Defect formation energy and maximum shift of a host atom of selected point defects in crystals that contain silicon

Calculation setup: MACE-MPA-0, code MACE 0.3.16. The table gives defect formation energy and maximum shift of a host atom for 14 point defects in crystals that contain silicon.

| crystal | crystal structure | defect | defect formation energy (eV) | max. shift of a host atom (Å) |
|---|---|---|---|---|
| YScSiO5 | C2 | O vacancy (site 9 of 10), cell of 31 atoms | 6.2 | 0.23 |
| SiPbC2 | P3m1 | Pb-on-Si antisite (site 1 of 2), cell of 32 atoms | 2.9 | 0.41 |
| SnSiO4 | Cmmm | Sn-on-Si antisite, +1.5% biaxial strain in the (010) plane, cell of 24 atoms | 2.7 | 0.22 |
| Hf2Si | I4/mcm | Hf vacancy, cell of 23 atoms | 2.5 | 0.11 |
| Ge2SiN4 | Cc | N vacancy (site 2 of 4), cell of 27 atoms | 2.4 | 0.15 |
| ZnHgSiSe4 | I-4 | Si vacancy, cell of 34 atoms | 2.4 | 0.93 |
| AgIrSi2 | Pmn2_1 | Ir vacancy, cell of 31 atoms | 2.1 | 0.40 |
| TiSi4C5 | R3m | Ti-on-Si antisite (site 2 of 4), cell of 40 atoms | 1.4 | 0.11 |
| Si7C | Amm2 | Si vacancy (site 2 of 5), cell of 31 atoms | 1.3 | 1.75 |
| Si5GeSn2 | R3m | Sn vacancy (site 1 of 2), cell of 31 atoms | 1.1 | 2.56 |
| TiSiC2 | R3m | C vacancy (next to 1 Si and 3 Ti), cell of 27 atoms | 0.6 | 0.28 |
| SiGe3 | C2/m | Si-on-Ge antisite (next to 4 Ge), +1% biaxial strain in the (11-20) plane, cell of 32 atoms | 0.0 | 0.06 |
| Si2GeSnC2 | P3m1 | Ge vacancy, cell of 23 atoms | 0.0 | 0.46 |
| SiGe5N8 | Pm | Si-on-Ge antisite (site 2 of 5), cell of 28 atoms | -2.3 | 0.09 |

There is no discernible trend of maximum shift of a host atom with defect formation energy among these entries. For the 5 entries that contain germanium, the average defect formation energy comes to 0.2 eV, and for the remainder to 2.5 eV. Only neutral defects are considered, and their energies take the pure elements as the source and sink of atoms.